### Maximum gap near the Fermi level and change in volume per atom of point defects in crystals that contain sulfur

Here we look at 9 point defects in crystals that contain sulfur. For each one, the maximum gap near the Fermi level and change in volume per atom were computed with GFN1-xTB, using tblite 0.8.0, and the results are collected in the table.

```json
[
  {"crystal": "TiS2", "crystal structure": "I4_1/amd", "defect": "Zr-doped, cell of 24 atoms", "max. gap near the Fermi level (eV)": 0.3, "change in volume (%)": 2.1},
  {"crystal": "Mo4Se5S3", "crystal structure": "Pm", "defect": "20% As", "max. gap near the Fermi level (eV)": 0.3, "change in volume (%)": -6.4},
  {"crystal": "WMoS4", "crystal structure": "P-3m1", "defect": "4.17% Cl", "max. gap near the Fermi level (eV)": 1.0, "change in volume (%)": 0.5},
  {"crystal": "WMo3S8", "crystal structure": "Cm", "defect": "Ta-doped, cell of 48 atoms", "max. gap near the Fermi level (eV)": 0.9, "change in volume (%)": -0.8},
  {"crystal": "WS2", "crystal structure": "P6_3/mmc", "defect": "6.25% N, +3% biaxial strain in the (0001) plane", "max. gap near the Fermi level (eV)": 0.4, "change in volume (%)": -0.2},
  {"crystal": "WMoSe2S2", "crystal structure": "P3m1", "defect": "Te-doped, cell of 48 atoms", "max. gap near the Fermi level (eV)": 1.0, "change in volume (%)": 0.0},
  {"crystal": "W3MoSe4S4", "crystal structure": "Cm", "defect": "As-doped, cell of 24 atoms", "max. gap near the Fermi level (eV)": 0.5, "change in volume (%)": -3.1},
  {"crystal": "WMoSeS3", "crystal structure": "P3m1", "defect": "Ta-doped, cell of 24 atoms", "max. gap near the Fermi level (eV)": 1.1, "change in volume (%)": -0.8},
  {"crystal": "MoSeS", "crystal structure": "P-3m1", "defect": "Sb-doped, cell of 36 atoms", "max. gap near the Fermi level (eV)": 0.5, "change in volume (%)": -1.4}
]
```

It is worth checking whether change in volume per atom and maximum gap near the Fermi level are related. In this table they show no clear connection.